Crystals that contain titanium: volume per atom and density

For 13 crystals that contain titanium, the volume per atom and density were calculated with PET-OMAD-S using UPET, and the results are collected in the table below.

| crystal | structure | volume per atom (Å³) | density (g/cm³) |
|---|---|---|---|
| TiPtGe2 | Pmn2_1 | 16.240 | 9.924 |
| Ca2TiSnO6 | P4/mmm | 12.183 | 4.671 |
| TiNbMo2 | Cmmm | 15.844 | 8.717 |
| Ti5TlS8 | C2/m | 17.817 | 4.661 |
| ZrTi2GeO8 | Cmmm | 10.673 | 5.025 |
| TiSb | zinc blende | 29.367 | 4.796 |
| La2Ti3ZnO10 | I-4m2 | 12.207 | 5.499 |
| TiAl2W5 | P-4m2 | 15.227 | 13.918 |
| ZrTi7N8 | P2/m | 9.605 | 5.817 |
| TiPd3Si3Ge | Pm | 14.921 | 7.290 |
| ZrTi3Si2Ge2 | Pmm2 | 15.797 | 5.732 |
| TiSi5C6 | P3m1 | 10.772 | 3.345 |
| ZrTiSi2 | P2_1/m | 15.977 | 5.074 |

The density ranges from 3.345 g/cm³ for TiSi5C6 to 13.918 g/cm³ for TiAl2W5. No clear connection between the density and the volume per atom can be discerned in these data. The relation used throughout is that density equals mean atomic mass over volume per atom. Expressed in u and Å³, this ratio is converted to g/cm³ by a factor of 1.6605.